## Calculated minimum direct gap, density and volume per atom of crystals that contain strontium

This table collects calculated minimum direct gap, density and volume per atom for 6 crystals that contain strontium, obtained with mBEEF in VASP.

```
crystal            minimum direct gap (eV)  density (g/cm³)  volume per atom (Å³)
BaSrPb2O6 (Imm2)                     0.389              7.9                 15.54
Sr2NiPtO6 (P-3m1)                    1.349              6.6                 13.27
Sr2TiO4 (I4/mmm)                     2.660              4.9                 13.77
SrWS4 (I4_1/a)                       1.695              4.0                 27.50
SrCa2As2 (P-3m1)                     2.531              3.4                 31.15
Sr2MgS3 (P-3m1)                      4.014              3.4                 24.23
```

The density tends to fall as the volume per atom rises across the table. Compared with Sr2NiPtO6, BaSrPb2O6 goes against the tendency. Its volume per atom is larger (15.54 Å³ against 13.27 Å³), but its density is higher (7.9 g/cm³ against 6.6 g/cm³).

One might expect Sr2NiPtO6 to be denser, because its volume per atom is smaller. The atoms of BaSrPb2O6 are heavier on average, however. Their mean atomic mass is 73.5 u, while that of Sr2NiPtO6 is 52.5 u. With density given by mass over volume per atom, this makes BaSrPb2O6 the denser of the two. The values of volume per atom span from 31.15 Å³ for SrCa2As2 down to 13.27 Å³ for Sr2NiPtO6. The 3 crystals that contain oxygen have a mean volume per atom of 14.19 Å³. The others have a mean volume per atom of 27.63 Å³.